The formation energy and birefringence reported here for 18 crystals that contain boron are calculated values. They were obtained with VASP, using PBEsol.

```
crystal       structure  formation energy (eV/atom)  birefringence, extraordinary less ordinary index
MgHfB2O6            R-3                      -2.940                                            -0.133
BaTiB2O6            R-3                      -2.895                                            -0.263
TaBO4          I4_1/amd                      -2.825                                            -0.007
MgTiB2O6            R-3                      -2.778                                            -0.219
NbBO4          I4_1/amd                      -2.722                                            -0.029
LiBO2             I-42d                      -2.500                                             0.021
RbMgBO3        P6_3/mmc                      -2.361                                            -0.060
NaBO2             I-42d                      -2.278                                            -0.005
KCd2BO3F2           R32                      -1.929                                            -0.108
CsMo2BO8          P-3m1                      -1.905                                            -0.105
Na2BH4ClO4       P4/nmm                      -1.660                                            -0.029
Sr2BN2Cl           R-3m                      -1.544                                             0.069
B4PN3             P-43m                      -0.665                                             0.000
GaBN2              P3m1                      -0.594                                             0.085
BP          zinc blende                      -0.437                                             0.000
B3AsP2             P3m1                      -0.281                                             0.015
B5As2P3             R3m                      -0.252                                             0.015
B12AsP              R3m                      -0.224                                             0.021
```

The birefringence ranges from -0.263 for BaTiB2O6 to 0.085 for GaBN2. Where the birefringence is higher, the formation energy is mostly higher too. One deviation from the trend is found when TaBO4 is compared with KCd2BO3F2: with a higher birefringence (-0.007 against -0.108), TaBO4 nevertheless has a formation energy that is lower (-2.825 eV/atom against -1.929 eV/atom).